The table below has 13 crystals that contain nickel in it. The columns are degree of spin polarisation near the Fermi level, maximum atomic spin moment and elastic constant C44. None of it is measured. It all comes from r2SCAN runs in the unnamed code.

```
crystal            degree of spin polarisation (%)  max. spin moment of an atom (μB)  C44 (GPa)
Mn4Co3Ni (P4/mmm)                            83.67                               3.5      132.1
SrVNiAs2 (I-4m2)                             37.39                               1.5       24.5
CaCoNiGe2 (I-4m2)                            16.35                               1.1       59.8
FeNiPd2 (P4/mmm)                             60.89                               3.5      108.4
LiNi8 (I4/mmm)                               75.54                               0.7      129.2
Ni7Cu (Fm-3m)                                75.59                               0.8      140.7
Fe7Ni2 (P-31m)                               55.75                               3.0       19.6
MnGaNi2 (Heusler)                            50.46                               3.7      121.1
Ni2Rh7 (P-31m)                                5.41                               0.9      111.2
CaCoNiSn2 (I-4m2)                             3.42                               1.4       16.4
Co7Ni2 (P-31m)                               70.95                               2.0       84.7
MnNiSn (P6_3/mmc)                            49.34                               3.9       42.0
Ni7Pd (Fm-3m)                                78.02                               0.9      128.6
```

Which crystal has the highest elastic constant C44? That's Ni7Cu, at 140.7 GPa. The lowest belongs to CaCoNiSn2, at 16.4 GPa. Now compare the elastic constant C44 with the degree of spin polarisation near the Fermi level. A higher elastic constant C44 mostly comes with a higher degree of spin polarisation near the Fermi level. Here's an exception. The elastic constant C44 of Ni2Rh7, 111.2 GPa, is higher than the 19.6 GPa of Fe7Ni2. Even so, the degree of spin polarisation near the Fermi level of Ni2Rh7 is lower: 5.41 %, where Fe7Ni2 has 55.75 %. One more case is MnGaNi2 against Co7Ni2. The elastic constant C44 goes 121.1 GPa for MnGaNi2 and 84.7 GPa for Co7Ni2. The degree of spin polarisation near the Fermi level goes 50.46 % for MnGaNi2 and 70.95 % for Co7Ni2. So MnGaNi2 has the higher elastic constant C44, but its degree of spin polarisation near the Fermi level is lower.